Below are 11 gold-doped crystals. Their maximum atomic spin moment and substitution energy were calculated using PBEsol as implemented in Quantum ESPRESSO.

```
crystal,crystal structure,defect,max. spin moment of an atom (μB),substitution energy (eV)
FeRh,CsCl type,"Au-doped, cell of 32 atoms",3.19,0.7
FeCo,CsCl type,"Au-doped, cell of 32 atoms",2.75,1.3
NiF2,P4_2/mnm,"Au-doped, cell of 24 atoms",1.65,3.4
NiPd,WC type,"Au-doped, cell of 36 atoms",0.86,-0.1
BeF2,P6_222,"Au-doped, cell of 27 atoms",0.54,8.3
Al4CoNi3,P4/mmm,"Au-doped, cell of 32 atoms",0.45,1.0
Mg3ZnO4,C2/m,"Au-doped, cell of 32 atoms",0.45,4.8
PbCl2,Pnma,"Au-doped, cell of 24 atoms",0.40,3.6
ZnGa2O4,spinel,"Au-doped, cell of 28 atoms",0.38,5.3
MgScGaO4,R3m,"Au-doped, cell of 28 atoms",0.38,7.3
Al2CoAg,P4/mmm,"Au-doped, −3% biaxial strain in the (001) plane, cell of 32 atoms",0.37,-0.5
```

Au-doped FeRh has the largest maximum atomic spin moment in the table (3.19 μB), and Au-doped Al2CoAg the smallest maximum atomic spin moment (0.37 μB). The values give no clear sign that maximum atomic spin moment and substitution energy are connected in this set.